### Crystals that contain tin, volume per atom, transverse speed of sound and shear modulus

This table holds the calculated volume per atom, transverse speed of sound and shear modulus of 12 crystals that contain tin. The calculations were done in GPAW at the LDA level. The mean atomic mass in the table is not a calculated result. It follows directly from the formula. Keep in mind that volumes from LDA tend to be slightly smaller than measured ones, which makes the densities slightly too high.

| crystal | volume per atom (Å³) | transverse speed of sound (km/s) | shear modulus (GPa) | mean atomic mass (u) |
|---|---|---|---|---|
| Sr2TiSnO6 (Fm-3m) | 12.198 | 4.24 | 107.19 | 44 |
| Si3Sn (R-3m) | 22.703 | 3.56 | 46.91 | 51 |
| Sc6InSnB2 (Fm-3m) | 18.990 | 3.89 | 69.33 | 52 |
| AlFe2Sn (Heusler) | 12.581 | 3.49 | 103.18 | 64 |
| NaSnAs (P6_3mc) | 25.789 | 2.03 | 19.12 | 72 |
| Ni3Sn (Cu3Au type) | 11.990 | 3.06 | 95.72 | 74 |
| Ba2SnS3 (P-3m1) | 28.521 | 2.38 | 26.98 | 82 |
| SnSe (rock salt) | 25.362 | 2.33 | 34.84 | 99 |
| Ag3Sn (Cu3Au type) | 17.503 | 1.64 | 28.16 | 111 |
| LuZnSn (half-Heusler) | 21.164 | 1.85 | 32.12 | 120 |
| KSnBi (P6_3mc) | 35.695 | 1.54 | 13.57 | 122 |
| SnPb (P4/mmm) | 27.365 | 1.05 | 10.91 | 163 |

In most cases, the crystal with the higher transverse speed of sound has the lower mean atomic mass. Ba2SnS3 and NaSnAs go against this tendency. With a transverse speed of sound of 2.38 km/s, Ba2SnS3 is above NaSnAs (2.03 km/s), while the mean atomic mass of Ba2SnS3, 82 u, is higher than that of NaSnAs, 72 u. The transverse speed of sound is highest for Sr2TiSnO6 (4.24 km/s) and lowest for SnPb (1.05 km/s).